Calculations with MACE-MPA-0, run in MACE, provide the density and mean nearest-neighbour distance of the 20 crystals of space group Pmma below. Unlike the other columns, the mean atomic mass follows directly from the formula, not from the calculations.

| crystal | density (g/cm³) | mean nearest-neighbour distance (Å) | mean atomic mass (u) |
|---|---|---|---|
| SiGeO4 | 2.374 | 1.654 | 27.45 |
| TaVO4 | 4.350 | 1.875 | 49.31 |
| MgHfAl2O6 | 6.011 | 1.927 | 35.28 |
| TaSbO5 | 6.369 | 1.957 | 54.67 |
| Mn2Fe2N | 7.507 | 2.009 | 47.11 |
| MgZnSnO4 | 5.369 | 2.019 | 38.91 |
| Zr2TiSnO8 | 5.265 | 2.055 | 39.75 |
| SrRu2PbO6 | 7.783 | 2.112 | 59.30 |
| BaSrRu2O6 | 6.685 | 2.138 | 52.31 |
| Si3Ge | 3.094 | 2.381 | 39.22 |
| HfNi2Si | 9.905 | 2.442 | 80.99 |
| PdIr3SiGe | 14.953 | 2.495 | 130.63 |
| Fe3Ni2Pt | 10.757 | 2.542 | 80.00 |
| CuRh | 10.464 | 2.577 | 83.23 |
| CoAg | 9.493 | 2.586 | 83.40 |
| NiMo | 9.767 | 2.595 | 77.32 |
| TiPt | 12.901 | 2.742 | 121.47 |
| Hf3Ti2Ta3 | 12.434 | 2.832 | 146.76 |
| InAg2Sb | 7.707 | 2.866 | 113.08 |
| RbCaIBr2 | 3.344 | 3.079 | 82.45 |

At 14.953 g/cm³, the density of PdIr3SiGe is the highest in the table. The lowest density belongs to SiGeO4, with 2.374 g/cm³. The mean atomic mass and the density mostly rise together: a higher mean atomic mass usually comes with a higher density. Against the trend, the density of RbCaIBr2 is lower than that of Mn2Fe2N, 3.344 g/cm³ against 7.507 g/cm³, although its mean atomic mass is higher, 82.45 u against 47.11 u. The lower density of RbCaIBr2 compared with Mn2Fe2N comes from the volume per atom, 40.9 Å³ against 10.4 Å³. This outweighs the heavier atoms of RbCaIBr2. With mean atomic masses of 80.99 u and 82.45 u, HfNi2Si and RbCaIBr2 are close in mean atomic mass. Their densities, 9.905 g/cm³ and 3.344 g/cm³, are not. The mean density is 5.526 g/cm³ for the 8 crystals that contain oxygen and 9.361 g/cm³ for all other entries.